### Maximum shift of a host atom and maximum gap near the Fermi level for a set of point defects in crystals that contain germanium

For this exercise we took 9 point defects in crystals that contain germanium and calculated their maximum shift of a host atom and maximum gap near the Fermi level with r2SCAN, using the unnamed code. The results are in the table.

| crystal | crystal structure | defect | max. shift of a host atom (Å) | max. gap near the Fermi level (eV) |
|---|---|---|---|---|
| GeSn3O8 | P2/m | Sn-on-Ge antisite, cell of 48 atoms | 0.13 | 1.9 |
| SiGeSn2O8 | P2 | Sn-on-Ge antisite, cell of 48 atoms | 0.15 | 3.0 |
| Si3GeO8 | Immm | Si vacancy (site 1 of 2), cell of 47 atoms | 0.21 | 4.4 |
| Ge3SnTe2Se2 | Pm | Sn-on-Te antisite (6-fold site), cell of 32 atoms | 0.33 | 0.2 |
| Zn4SiGeO8 | I-4 | O vacancy (next to 1 Si), cell of 41 atoms | 0.34 | 2.7 |
| Ge3N4 | P6_3/m | N interstitial, cell of 43 atoms | 0.42 | 1.6 |
| CuGeF6 | P-1 | F vacancy (site 2 of 3), cell of 31 atoms | 0.50 | 1.8 |
| Si2Ge3SnN8 | Pm | N interstitial, cell of 29 atoms | 0.50 | 1.4 |
| SiGeSnO6 | P1 | O vacancy (site 1 of 6), cell of 26 atoms | 0.52 | 3.6 |

Looking down the maximum shift of a host atom column, we found the largest value for the O vacancy in SiGeSnO6 (0.52 Å) and the smallest for the Sn-on-Ge antisite in GeSn3O8 (0.13 Å). In this set of crystals, the maximum gap near the Fermi level told us little about the maximum shift of a host atom. We saw no clear pattern between them. It was also useful to average by group. For the 5 crystals that contain oxygen, the mean maximum shift of a host atom came to 0.27 Å, compared with 0.44 Å for the remaining crystals.